This table contains 7 crystals of space group R-3m that contain tin with their band gaps, calculated with WC in SIESTA 5.4.2. The calculations use structures previously relaxed with PBEsol. The mean atomic mass is not a calculated result. It follows from the chemical formula.

```json
[
  {"crystal": "PtSn3S8", "mean atomic mass (u)": 67.3, "band gap (eV)": 0.928},
  {"crystal": "Mg6SnO7", "mean atomic mass (u)": 26.9, "band gap (eV)": 0.563},
  {"crystal": "PtSn3Se2S6", "mean atomic mass (u)": 75.1, "band gap (eV)": 0.527},
  {"crystal": "PtSn3Se8", "mean atomic mass (u)": 98.6, "band gap (eV)": 0.329},
  {"crystal": "Ru6GeSn", "mean atomic mass (u)": 99.7, "band gap (eV)": 0.000},
  {"crystal": "CdSnTe2", "mean atomic mass (u)": 121.6, "band gap (eV)": 0.000},
  {"crystal": "CdSn3Se4", "mean atomic mass (u)": 98.1, "band gap (eV)": 0.000}
]
```

A higher mean atomic mass mostly goes with a smaller band gap. PtSn3S8 and Mg6SnO7 do not follow this tendency. The mean atomic mass of PtSn3S8 is higher (67.3 u vs. 26.9 u), yet its band gap is larger than that of Mg6SnO7 (0.928 eV vs. 0.563 eV). For the 3 entries that contain platinum, the mean band gap is 0.595 eV. It is 0.141 eV for all other entries.